Results for crystals that contain lead: band gap and elastic constant C44

Listed below are 16 crystals that contain lead together with their band gap and elastic constant C44, as obtained from calculations with PBEsol in the unnamed plane-wave code.

<table>
<tr><th>crystal</th><th>structure</th><th>band gap (eV)</th><th>C44 (GPa)</th></tr>
<tr><td>SrHf2PbO6</td><td>P4/mmm</td><td>3.18</td><td>74.7</td></tr>
<tr><td>SrTi2PbO6</td><td>P4/mmm</td><td>1.92</td><td>107.0</td></tr>
<tr><td>SrPbO2</td><td>P-3m1</td><td>0.89</td><td>30.7</td></tr>
<tr><td>WPbS4</td><td>I4_1/a</td><td>0.72</td><td>9.5</td></tr>
<tr><td>Sn2PbO4</td><td>P4_2/mbc</td><td>0.25</td><td>18.9</td></tr>
<tr><td>Li2WPbO6</td><td>P4/m</td><td>0.21</td><td>37.8</td></tr>
<tr><td>RhPb</td><td>NiAs type</td><td>0.00</td><td>82.3</td></tr>
<tr><td>NiCu2Pb</td><td>Heusler</td><td>0.00</td><td>42.4</td></tr>
<tr><td>Ge11Pb3</td><td>R3m</td><td>0.00</td><td>25.7</td></tr>
<tr><td>CdPbSeS</td><td>P4/mmm</td><td>0.00</td><td>20.0</td></tr>
<tr><td>Sn4Pb</td><td>I-4m2</td><td>0.00</td><td>21.8</td></tr>
<tr><td>ZnCu2PbS4</td><td>I-42m</td><td>0.00</td><td>34.1</td></tr>
<tr><td>Sn2Pb2TeSe2S</td><td>P4/mmm</td><td>0.00</td><td>15.4</td></tr>
<tr><td>LiPbAs</td><td>P4_2/mmc</td><td>0.00</td><td>4.6</td></tr>
<tr><td>CdPbO3</td><td>R-3</td><td>0.00</td><td>29.9</td></tr>
<tr><td>PdPb</td><td>NiAs type</td><td>0.00</td><td>44.1</td></tr>
</table>

No clear relation between band gap and elastic constant C44 can be seen in this table. Taken as a group, the 3 crystals that contain strontium have a mean elastic constant C44 of 70.8 GPa, against 29.7 GPa for the rest of the table. The elastic constant C44 ranges from 4.6 GPa for LiPbAs to 107.0 GPa for SrTi2PbO6.